### Density of states near the Fermi level, maximum atomic spin moment and degree of spin polarisation near the Fermi level in a set of crystals that contain vanadium

Listed here are 6 crystals that contain vanadium together with their density of states near the Fermi level, maximum atomic spin moment and degree of spin polarisation near the Fermi level. The values come from LDA calculations run in GPAW 26.7.0. The structures used here come from an earlier relaxation with r2SCAN+D3(BJ). The mean atomic mass is not a result of the calculations. It follows directly from the formula.

\begin{tabular}{lrrrrr}
\hline
crystal & structure & DOS within 0.2 eV of the Fermi level (states/eV per atom) & max. spin moment of an atom (μB) & mean atomic mass (u) & degree of spin polarisation (\%) \\
\hline
VP2S6 & R3 & 0.587 & 1.0 & 33.9 & 100 \\
VClO & Pmmn & 0.979 & 1.8 & 34.1 & 100 \\
VSnSe2S2 & P3m1 & 0.398 & 1.1 & 65.3 & 81 \\
VSnSe2S2 & Pm & 0.495 & 0.7 & 65.3 & 48 \\
VPt2Te3Se3 & P3m1 & 0.454 & 1.5 & 117.9 & 65 \\
VPtTe4 & P2/m & 0.670 & 1.5 & 126.1 & 52 \\
\hline
\end{tabular}

As a rule, the degree of spin polarisation near the Fermi level is lower where the mean atomic mass is higher, though the trend is not strict. For VPt2Te3Se3 and VSnSe2S2 (Pm), the relation is reversed. The mean atomic mass of VPt2Te3Se3 is higher (117.9 u against 65.3 u), but its degree of spin polarisation near the Fermi level is higher (65 % against 48 %). Of the crystals listed, 3 contain selenium. Their mean degree of spin polarisation near the Fermi level is 65 %, compared with 84 % for the others.